Overview of density, net spin moment per atom and mean nearest-neighbour distance in crystals that contain boron

Each row below is one of 14 crystals that contain boron, with its density, net spin moment per atom and mean nearest-neighbour distance as calculated by VASP 6.6.1 using PBEsol.

```
crystal            density (g/cm³)  net moment per atom (μB)  mean nearest-neighbour distance (Å)
Fe6CoNiB8 (C2)               7.215                     0.450                               1.9458
Fe2CoNi3B6 (Amm2)            7.350                     0.186                               1.9487
Fe3CoB4 (C222_1)             7.218                     0.515                               1.9489
MnCoB2 (P2_1/m)              7.207                     0.464                               1.9510
MnCoNi2B2 (Cm)               8.098                     0.524                               2.0857
CoNiB (Ima2)                 8.483                     0.103                               2.0920
FeCo2NiB2 (Fmm2)             8.277                     0.646                               2.1022
Co4NiPt3B4 (Amm2)           12.844                     0.354                               2.1177
Co2NiPtB2 (Fmm2)            11.637                     0.223                               2.1483
YFe2B2 (I4/mmm)              6.235                     0.240                               2.1707
GdCoAgB2 (I-4m2)             9.166                     1.547                               2.1862
CoPdB (Fmmm)                 9.675                     0.289                               2.2188
GdRh3B (Pm-3m)              10.974                     1.401                               2.2539
CeIr3B (Pm-3m)              16.061                     0.025                               2.2855
```

There is a general trend in the table for the density to be higher where the mean nearest-neighbour distance is larger. An example that goes the other way: the mean nearest-neighbour distance of YFe2B2 (2.1707 Å) is larger than that of MnCoNi2B2 (2.0857 Å), and still YFe2B2 has a lower density, 6.235 g/cm³ compared with 8.098 g/cm³. GdCoAgB2 and Co4NiPt3B4 form another exception. The mean nearest-neighbour distance of GdCoAgB2 is 2.1862 Å and that of Co4NiPt3B4 is 2.1177 Å, so GdCoAgB2 has the larger mean nearest-neighbour distance of the two. Its density, however, is lower: 9.166 g/cm³ for GdCoAgB2 against 12.844 g/cm³ for Co4NiPt3B4. If you sort by mean nearest-neighbour distance, CeIr3B comes out on top with 2.2855 Å, while Fe6CoNiB8 sits at the bottom with 1.9458 Å. These calculations cover properties, not whether a crystal can be made, and some of the crystals listed are purely hypothetical.